Computed ionisation energy, band gap and electron affinity for films that contain tin

This brief covers 11 films that contain tin. Their ionisation energy, band gap and electron affinity, as listed in the table, were calculated with PBE0@PBE in GPAW. The crystal structures had been relaxed beforehand with r2SCAN.

```
crystal           crystal structure    film  ionisation energy (eV)  band gap (eV)  electron affinity (eV)
HfSnO4(110)                  I4_1md   7.3 Å                     9.3           4.77                    4.57
SnSiO4(010)                    Cmmm  12.9 Å                     9.0           4.16                    4.83
Cd2Sn3O8(110)                  C2/m  10.9 Å                     8.5           3.34                    5.11
Rb2SnCl6(111)                 Fm-3m  11.7 Å                     8.3           4.85                    3.45
SnO2(001)                  P4_2/mnm   4.8 Å                     8.0           2.75                    5.22
Rb2SnBr6(111)                 Fm-3m  12.3 Å                     7.6           3.33                    4.26
Cs2SnBr6(111)                 Fm-3m   6.2 Å                     7.5           3.69                    3.85
HfSnS4(110)                    Imma   5.1 Å                     7.0           2.95                    4.09
GeSnSeS(11-20)                  R3m   4.0 Å                     5.6           2.42                    3.16
Mg3SnPb2Se6(010)               C2/m  12.4 Å                     5.0           2.01                    2.96
NaSnP(11-20)                 P6_3mc   9.8 Å                     4.4           1.22                    3.17
```

Crystals with a higher ionisation energy tend to have a larger band gap as well. The tendency does not hold for SnSiO4(010) compared with Rb2SnCl6(111). Although the ionisation energy of SnSiO4(010) is higher, 9.0 eV as opposed to 8.3 eV, its band gap of 4.16 eV is smaller than the 4.85 eV of Rb2SnCl6(111). The largest band gap in the table belongs to Rb2SnCl6(111) (4.85 eV). The smallest belongs to NaSnP(11-20) (1.22 eV).